Here are the calculated transverse speed of sound, longitudinal speed of sound and shear modulus of 8 crystals of space group C2. Method: MACE-MPA-0, run in MACE 0.3.16.

| crystal | transverse speed of sound (km/s) | longitudinal speed of sound (km/s) | shear modulus (GPa) |
|---|---|---|---|
| ScInSi2O7 | 3.992 | 7.63 | 65 |
| Al2GaIn3As4P2 | 2.505 | 4.79 | 28 |
| CoNi3B2 | 3.554 | 6.87 | 102 |
| Mg3ZnGe4O12 | 3.679 | 6.60 | 61 |
| TaNb3Ga4O16 | 3.289 | 6.56 | 67 |
| AuPdSn6Bi2 | 1.037 | 2.61 | 10 |
| LiAl4Ag3O8 | 2.748 | 5.59 | 34 |
| MgZn2CdO4 | 2.342 | 5.21 | 27 |

A higher longitudinal speed of sound tends to go with a higher shear modulus. Compare ScInSi2O7 and CoNi3B2. ScInSi2O7 has a higher longitudinal speed of sound (7.63 km/s, against 6.87 km/s for CoNi3B2), but a lower shear modulus (65 GPa, against 102 GPa). Of all crystals here, CoNi3B2 has the highest shear modulus (102 GPa) and AuPdSn6Bi2 the lowest shear modulus (10 GPa).